The data set contains 15 sheets that contain tellurium. For each, the minimum direct gap, mean nearest-neighbour distance and layer spacing were calculated with PBE+D3(BJ), using GPAW.

| crystal | form | minimum direct gap (eV) | mean nearest-neighbour distance (Å) | layer spacing (Å) |
|---|---|---|---|---|
| BiSbTe2Se | parallel, Te over Te | 0.734 | 3.005 | 10.931 |
| Al2TeSe | parallel, Se over Te | 1.750 | 2.550 | 9.000 |
| InTe | parallel, Te over In | 1.098 | 2.815 | 8.704 |
| CdPbTe2 | 3 layers | 0.900 | 2.887 | 8.370 |
| PtTe2 | turned 180°, Te over Te | 0.579 | 2.685 | 6.708 |
| BiTeI | 4 layers | 0.557 | 3.115 | 6.874 |
| Bi5SbTe8Se | 2 layers | 0.471 | 3.054 | 10.085 |
| Y2Te2Se | parallel, Te over Y | 1.288 | 2.960 | 10.209 |
| Sb2Te2Se | turned 180°, Se over Sb | 0.454 | 2.944 | 9.951 |
| Sb2TeSe2 | turned 180°, Se over Sb | 0.474 | 2.902 | 9.734 |
| Bi2Te2S | parallel, Te over Te | 0.939 | 3.004 | 10.848 |
| In6Te2Se3S | 2 layers | 1.102 | 2.661 | 8.537 |
| WTeSe | parallel, Te over a hollow | 1.019 | 2.603 | 6.622 |
| WTeS | 5 layers | 1.479 | 2.521 | 6.441 |
| MoTeSe | parallel, Se over a hollow | 0.762 | 2.596 | 6.627 |

- Crystals with a larger mean nearest-neighbour distance tend to have a larger layer spacing as well, although the relation is not strict.
- BiTeI and Sb2Te2Se run against the tendency: with a mean nearest-neighbour distance of 3.115 Å against 2.944 Å, BiTeI has the larger mean nearest-neighbour distance, whereas its layer spacing, 6.874 Å against 9.951 Å, is smaller.
- PtTe2 and Al2TeSe also do not follow the tendency. The mean nearest-neighbour distance of PtTe2 is 2.685 Å and that of Al2TeSe is 2.550 Å, so PtTe2 has the larger mean nearest-neighbour distance. Its layer spacing, however, is 6.708 Å, which is smaller than the 9.000 Å of Al2TeSe.
- The mean nearest-neighbour distance ranges from 2.521 Å for WTeS to 3.115 Å for BiTeI.